The table lists the mean nearest-neighbour distance, net spin moment per atom and density of 10 crystals of space group C2/m, calculated with PBEsol in VASP.

```
crystal,mean nearest-neighbour distance (Å),net moment per atom (μB),density (g/cm³)
MnIr,2.6034,0.00,15.767
Co3Pt2,2.5261,1.19,15.131
Fe9CoPt2,2.4531,2.22,10.946
Mn3Fe4Co,2.4037,1.68,8.593
TaV2CrC4,2.0390,0.15,8.537
TiFe2,2.4711,0.00,7.360
HfTi2TaO8,1.9912,0.08,7.169
NbV3Se8,2.4701,0.30,6.344
HfTi2MoO8,1.9758,0.16,6.236
Li2FeCoO4,1.9512,0.12,5.034
```

In most pairs of crystals, the one with the higher density also has the larger mean nearest-neighbour distance. Compare TaV2CrC4 and NbV3Se8: the density is 8.537 g/cm³ against 6.344 g/cm³, so higher for TaV2CrC4, but the mean nearest-neighbour distance of TaV2CrC4, 2.0390 Å, is smaller than the 2.4701 Å of NbV3Se8. Fe9CoPt2 is another exception: its density is higher than that of TiFe2 (10.946 g/cm³ against 7.360 g/cm³), yet its mean nearest-neighbour distance of 2.4531 Å is smaller than the 2.4711 Å of TiFe2.

Some of these crystals exist only on paper, and calculations like these do not show which of them can be made.